For 16 sheets that contain molybdenum the energy above the bulk and electron affinity were computed with rVV10, using the unnamed code, and the results are listed below.

\begin{tabular}{lrrr}
\hline
crystal & form & energy above the bulk (J/m²) & electron affinity (eV) \\
\hline
WMoSe4 & single layer & 0.456 & 3.920 \\
WMoTe4 & 4 layers & 0.473 & 4.003 \\
Mo5Te2Se8 & 2 layers & 0.458 & 4.049 \\
MoTe2 & 3 layers & 0.471 & 4.090 \\
MoTeSe & 3 layers & 0.442 & 4.111 \\
WMoTe2S2 & 2 layers & 0.427 & 4.204 \\
MoSe2 & 3 layers & 0.475 & 4.219 \\
W2MoS6 & single layer & 0.453 & 4.246 \\
MoTe4Br & 2 layers & 0.401 & 4.266 \\
WMoTe3S & 2 layers & 0.475 & 4.276 \\
MoS2 & 3 layers & 0.478 & 4.494 \\
ZnMoO4 & 2 layers & 0.446 & 5.029 \\
CoMoTeO6 & single layer & 0.574 & 5.718 \\
VMoO5 & single layer & 0.643 & 5.824 \\
MoO3 & 2 layers & 0.437 & 6.757 \\
WMoO6 & 2 layers & 0.470 & 7.555 \\
\hline
\end{tabular}

The largest electron affinity in the table belongs to WMoO6 (7.555 eV), and the smallest to WMoSe4 (3.920 eV). The electron affinity does not say much about the energy above the bulk here. The two do not follow any clear pattern. The mean electron affinity is 6.177 eV for the 5 crystals that contain oxygen and 4.171 eV for all the others.